## Calculated mean nearest-neighbour distance and density of states near the Fermi level for films with (001) faces that contain tellurium

This table holds mean nearest-neighbour distance and density of states near the Fermi level of 10 films with (001) faces that contain tellurium. Each value is a PBEsol result from GPAW.

| crystal | crystal structure | film | mean nearest-neighbour distance (Å) | DOS within 0.2 eV of the Fermi level (states/eV per atom) |
|---|---|---|---|---|
| LaTe(001) | rock salt | 6.4 Å | 3.187 | 0.5 |
| InTe(001) | rock salt | 9.2 Å | 3.048 | 0.4 |
| SnTe2(001) | Pa-3 | 3.7 Å | 2.798 | 0.1 |
| TeSe(001) | P4/mmm | 9.4 Å | 2.792 | 0.6 |
| ReTe2(001) | Pa-3 | 6.5 Å | 2.678 | 0.5 |
| RhTe2(001) | Pa-3 | 9.6 Å | 2.596 | 0.5 |
| Rh3Te4(001) | C2/m | 17.8 Å | 2.592 | 0.7 |
| MnTe2(001) | Pa-3 | 6.3 Å | 2.569 | 0.6 |
| Re2Te3Se(001) | – | 13 Å, Se at the surface | 2.561 | 0.7 |
| CoCuTe4(001) | P2_1/c | 6.3 Å | 2.520 | 0.6 |

Crystals with a higher density of states near the Fermi level mostly have a smaller mean nearest-neighbour distance. The tendency does not always hold. For Rh3Te4(001), the density of states near the Fermi level is higher than for CoCuTe4(001) (0.7 states/eV per atom against 0.6 states/eV per atom), and still its mean nearest-neighbour distance is larger (2.592 Å against 2.520 Å).